Using r2SCAN as implemented in VASP 6.6.1, we obtain the formation energy and lattice parameter a of 12 crystals with the fluorite structure, shown in the table.

```
crystal  formation energy (eV/atom)   a (Å)
BaBr2                        -2.670  7.7216
GePb2                         0.164  7.1531
CdBr2                        -0.869  6.9471
ZrS2                         -1.514  6.2550
PbF2                         -2.586  5.9194
SrF2                         -4.261  5.7966
BiO2                         -0.954  5.4583
CaF2                         -4.261  5.4513
NiCu2                         0.479  5.4111
CdF2                         -2.494  5.4036
MgF2                         -3.716  4.9044
RuO2                         -1.076  4.8029
```

The formation energy and the lattice parameter a show no clear relation in this table. For the 5 crystals that contain fluorine, we find a mean formation energy of -3.464 eV/atom. The remaining crystals average -0.920 eV/atom.